Crystals that contain tin: effective hole mass, minimum direct gap and effective electron mass

The table lists the effective hole mass, minimum direct gap and effective electron mass of 10 crystals that contain tin, as calculated with vdW-DF-C09 in SIESTA. The calculations were based on structures previously relaxed with PBEsol. The mean atomic mass is not a calculated result but follows from the formula.

```json
[
  {"crystal": "HfSnO4", "structure": "P-4m2", "hole mass (mₑ)": 1.691, "minimum direct gap (eV)": 1.945, "mean atomic mass (u)": 60.2, "electron mass (mₑ)": 0.280},
  {"crystal": "MgZnSn2O6", "structure": "R3", "hole mass (mₑ)": 2.056, "minimum direct gap (eV)": 2.082, "mean atomic mass (u)": 42.3, "electron mass (mₑ)": 0.231},
  {"crystal": "Si4SnC5", "structure": "P3m1", "hole mass (mₑ)": 0.575, "minimum direct gap (eV)": 2.391, "mean atomic mass (u)": 29.1, "electron mass (mₑ)": 0.327},
  {"crystal": "Sr2ZrSnO6", "structure": "P4/m", "hole mass (mₑ)": 1.138, "minimum direct gap (eV)": 3.690, "mean atomic mass (u)": 48.1, "electron mass (mₑ)": 0.432},
  {"crystal": "Rb2SnPbIBr5", "structure": "Pmmm", "hole mass (mₑ)": 0.077, "minimum direct gap (eV)": 0.674, "mean atomic mass (u)": 102.3, "electron mass (mₑ)": 0.138},
  {"crystal": "Tl2SnPbIBr5", "structure": "Pmmm", "hole mass (mₑ)": 0.065, "minimum direct gap (eV)": 0.530, "mean atomic mass (u)": 126.1, "electron mass (mₑ)": 0.123},
  {"crystal": "Mg2SiSnN4", "structure": "I-4", "hole mass (mₑ)": 1.062, "minimum direct gap (eV)": 2.579, "mean atomic mass (u)": 31.4, "electron mass (mₑ)": 0.259},
  {"crystal": "Mg2GeSnO6", "structure": "R3", "hole mass (mₑ)": 1.886, "minimum direct gap (eV)": 3.260, "mean atomic mass (u)": 33.6, "electron mass (mₑ)": 0.302},
  {"crystal": "ZnGeSn2O6", "structure": "R3", "hole mass (mₑ)": 1.742, "minimum direct gap (eV)": 2.196, "mean atomic mass (u)": 47.1, "electron mass (mₑ)": 0.460},
  {"crystal": "K2SnPbIBr5", "structure": "Pmmm", "hole mass (mₑ)": 0.074, "minimum direct gap (eV)": 0.642, "mean atomic mass (u)": 93.1, "electron mass (mₑ)": 0.137}
]
```

Where the minimum direct gap is larger, the effective electron mass is usually larger too. Mg2GeSnO6 does not follow this tendency. Compared with ZnGeSn2O6, it has the larger minimum direct gap (3.260 eV against 2.196 eV), but the smaller effective electron mass (0.302 mₑ against 0.460 mₑ). The effective electron mass ranges from 0.123 mₑ for Tl2SnPbIBr5 to 0.460 mₑ for ZnGeSn2O6.